Calculations with rSCAN, run in VASP 6.6.1, gave the densities of states near the Fermi level of 8 crystals that contain nickel, which are listed in the table. The crystal structures had been relaxed beforehand with PBE. The mean atomic mass in the table was not a result of the calculations but followed from the formula of each crystal.

| crystal | structure | mean atomic mass (u) | DOS within 0.2 eV of the Fermi level (states/eV per atom) |
|---|---|---|---|
| ZrHfNi6 | P-6m2 | 78 | 0.258 |
| CoNi3Si2Ge2 | Pm | 55 | 0.284 |
| TaNi2 | I4/mmm | 99 | 0.404 |
| MnFeNi3Pt3 | P4mm | 109 | 0.526 |
| Hf2AlNi2 | P4/mbm | 100 | 0.605 |
| Ni5PdSn2 | Pmm2 | 80 | 0.612 |
| TiNi3Cu3W | Pmm2 | 75 | 0.803 |
| TiNi3Ru3W | Pmm2 | 89 | 0.911 |

The density of states near the Fermi level ranged from 0.258 states/eV per atom for ZrHfNi6 to 0.911 states/eV per atom for TiNi3Ru3W, so these two crystals had the lowest and the highest density of states near the Fermi level in the set. The mean atomic mass did not follow the density of states near the Fermi level in any clear way across these crystals.